Calculations with PBE in the unnamed plane-wave code were carried out for 11 crystals that contain zirconium, and the resulting density and bulk modulus are collected in the table.

| crystal | structure | density (g/cm³) | bulk modulus (GPa) |
|---|---|---|---|
| Zr2CN | P4/mmm | 6.9 | 237.8 |
| ZrSiO4 | P-42_1m | 4.9 | 208.6 |
| ZrMnF6 | Fm-3m | 3.0 | 69.6 |
| Zr4Se3S | Pm-3m | 6.6 | 114.5 |
| Zr2TaNbSi4 | Pmmm | 7.0 | 140.6 |
| ZrO2 | P4_2/nmc | 5.9 | 164.1 |
| ZrTa2N3 | I4/mmm | 12.3 | 299.1 |
| KZr2BiO6 | C2/m | 4.7 | 76.0 |
| ZrTaN2 | P-6m2 | 11.0 | 286.7 |
| ZrHfSi2S2 | Imma | 6.4 | 128.5 |
| Zr2HfTa3N6 | P-62m | 12.1 | 288.7 |

In terms of density, ZrTa2N3 comes out on top with 12.3 g/cm³, and ZrMnF6 at the bottom with 3.0 g/cm³. A higher bulk modulus mostly goes together with a higher density in this table.

An exception is found for ZrSiO4 and Zr4Se3S: ZrSiO4 has the higher bulk modulus of the two (208.6 GPa against 114.5 GPa), yet its density is lower (4.9 g/cm³ against 6.6 g/cm³). When only the 4 crystals that contain tantalum are considered, the mean density is 10.6 g/cm³. The rest average 5.5 g/cm³. Calculations of this kind do not show whether all of these crystals can actually be made, and some of them exist only on paper.